## Computed densities across crystals of space group Amm2

Calculated values of densities are given for 19 crystals of space group Amm2. The calculations used PBE in VASP. Mean atomic masses are given for reference and follow from the formulae.

| crystal | density (g/cm³) | mean atomic mass (u) |
|---|---|---|
| TaW | 17.7 | 182 |
| PtWGe | 15.5 | 151 |
| Pd2Pt4Ge3 | 14.2 | 135 |
| Ni2Ir4Ge3 | 14.6 | 123 |
| Hg4SeS3 | 7.3 | 122 |
| Ba8Sb2AsP | 4.8 | 121 |
| Zr2Pb2Se5S | 5.3 | 102 |
| Cu3Ag3Sn2 | 9.1 | 94 |
| BaHf2PbO6 | 9.0 | 80 |
| Ga4BiP3 | 5.1 | 73 |
| Nb7WCN5 | 9.1 | 65 |
| MgCdSn2O4 | 5.8 | 55 |
| Co2Ni4P3 | 7.5 | 50 |
| NaBSe2 | 3.1 | 48 |
| Ta2NbVO10 | 4.7 | 48 |
| AlNi | 5.7 | 43 |
| Sc4ZrHfO10 | 4.6 | 38 |
| Mg14ZnIn | 2.4 | 33 |
| Li2NbSbO6 | 3.7 | 32 |

Of all the entries, TaW has the highest density, at 17.7 g/cm³. The lowest density, 2.4 g/cm³, is found for Mg14ZnIn. On the whole, the mean atomic mass rises with the density. Co2Ni4P3 and Ba8Sb2AsP run against this: Co2Ni4P3 has the higher density (7.5 g/cm³ against 4.8 g/cm³), yet its mean atomic mass is lower, 50 u against 121 u. Although the atoms of Ba8Sb2AsP are heavier, each occupies 41.4 Å³, against 10.9 Å³ in Co2Ni4P3. Since density is mean atomic mass divided by volume per atom, that makes Ba8Sb2AsP the less dense. Splitting the table, the 3 crystals that contain germanium give a mean density of 14.8 g/cm³, and the rest give 6.6 g/cm³.